The following data cover 14 crystals that contain aluminium. Their formation energy, density and volume per atom were calculated with PBE+rVV10L, using VASP.

\begin{tabular}{lrrr}
\hline
crystal & formation energy (eV/atom) & density (g/cm³) & volume per atom (Å³) \\
\hline
ScAlO3 (R3c) & -3.3130 & 4.00 & 9.95 \\
Al2O3 (R-3c) & -3.0967 & 3.89 & 8.70 \\
Sc4AlInN6 (Cmmm) & -1.4258 & 4.97 & 11.29 \\
ScAlGa2N4 (P-42m) & -0.9867 & 4.59 & 12.09 \\
YAlInN3 (P3m1) & -0.8029 & 6.30 & 11.99 \\
Al3InN4 (Pm-3m) & -0.6836 & 5.34 & 9.78 \\
AlBAsN (R3m) & -0.5779 & 4.18 & 12.57 \\
Ta2Al3Ru3 (Pmmm) & -0.4196 & 10.26 & 15.09 \\
Al4Pt (I4/mmm) & -0.3669 & 6.39 & 15.74 \\
AlGa2SbN4 (P-42m) & -0.2273 & 5.46 & 13.08 \\
Al4Cu (I4/mmm) & -0.0695 & 3.74 & 15.22 \\
Al4Ag (I4/mmm) & -0.0195 & 4.33 & 16.54 \\
GaAlSb2 (C222) & 0.0329 & 5.97 & 23.66 \\
ZnCrAlFe (P4mm) & 0.0359 & 6.28 & 13.24 \\
\hline
\end{tabular}

The volumes per atom and formation energies broadly rise together: crystals with a larger volume per atom mostly show a higher formation energy. Al4Pt is an exception: its volume per atom is larger than that of ZnCrAlFe (15.74 Å³ against 13.24 Å³), yet its formation energy is lower (-0.3669 eV/atom against 0.0359 eV/atom).

Of the crystals listed, GaAlSb2 has the largest volume per atom (23.66 Å³) and Al2O3 the smallest volume per atom (8.70 Å³). For the 3 crystals that contain gallium, the volume per atom averages 16.28 Å³. The remaining entries average 12.74 Å³. With volumes per atom of 9.95 Å³ and 9.78 Å³, ScAlO3 and Al3InN4 are hardly distinguishable by volume per atom, yet the formation energy is -3.3130 eV/atom for the one and -0.6836 eV/atom for the other.